**Surface energy, work function and mean nearest-neighbour distance of films with (100) faces**

The table lists the surface energy, work function and mean nearest-neighbour distance of 10 films with (100) faces. We calculate all values with PBEsol in VASP.

| crystal | crystal structure | film | surface energy (J/m²) | work function (eV) | mean nearest-neighbour distance (Å) |
|---|---|---|---|---|---|
| TaSiAs(100) | P4/nmm | 5.2 Å | 2.235 | 4.70 | 2.58 |
| NiRuSi2(100) | P2_1 | 9.1 Å | 2.811 | 4.55 | 2.34 |
| Al3Cu2Ag(100) | C2 | 6.8 Å | 0.734 | 4.50 | 2.61 |
| HfTa4C5(100) | C2/m | 13.7 Å | 3.904 | 4.46 | 2.13 |
| CrFe4(100) | C2/m | 5.7 Å | 3.089 | 4.14 | 2.34 |
| Al2NiCu(100) | Imm2 | 5.5 Å | 1.545 | 4.05 | 2.38 |
| Al5Cd2(100) | I4/mmm | 7.4 Å | 0.882 | 4.04 | 2.81 |
| MgPb(100) | Pmma | 10.7 Å | 0.452 | 3.79 | 3.14 |
| HfTi(100) | C2 | 10.5 Å | 2.205 | 3.77 | 2.80 |
| Y2Pd2Pb(100) | P4/mbm | 3.9 Å | 1.349 | 3.45 | 2.80 |

Most crystals follow one pattern here: the larger the mean nearest-neighbour distance, the lower the surface energy. HfTi(100) does not follow this trend. Its mean nearest-neighbour distance is larger than that of Al3Cu2Ag(100) (2.80 Å against 2.61 Å), but its surface energy is higher (2.205 J/m² against 0.734 J/m²). The largest mean nearest-neighbour distance we find is that of MgPb(100), 3.14 Å, and the smallest mean nearest-neighbour distance is that of HfTa4C5(100), 2.13 Å.